Table of band gap and formation energy for crystals of space group Cm that contain sulfur

For 9 crystals of space group Cm that contain sulfur I calculated the band gap and formation energy with PBEsol, running the calculations in Quantum ESPRESSO 7.5. The table lists the results. The mean atomic mass is not a result of the calculations. It follows directly from each formula. Keep in mind that PBEsol band gaps tend to be smaller than the measured gaps.

| crystal | mean atomic mass (u) | band gap (eV) | formation energy (eV/atom) |
|---|---|---|---|
| Pt2Se3S | 109.86 | 0.0 | −0.41 |
| Cd2SeS | 83.96 | 0.7 | −0.59 |
| Hg2SeS | 128.05 | 0.0 | −0.18 |
| Zn2Cd3S5 | 62.83 | 1.3 | −0.69 |
| Zn2SeS | 60.45 | 1.6 | −0.73 |
| HfTi3S8 | 48.21 | 0.2 | −1.27 |
| ZnCd7S8 | 69.30 | 1.1 | −0.64 |
| Zr5Se3S | 80.57 | 0.0 | −1.27 |
| MgZn3Hg2S6 | 67.83 | 0.9 | −0.69 |

Crystals with a higher mean atomic mass mostly have a smaller band gap. Against this tendency, the band gap of ZnCd7S8 (1.1 eV) is larger than that of HfTi3S8 (0.2 eV), although ZnCd7S8 has a higher mean atomic mass (69.30 u against 48.21 u). I see a steady fall of the band gap along Zn2SeS 1.6 eV, Cd2SeS 0.7 eV, Hg2SeS 0.0 eV, where a single element moves down a group.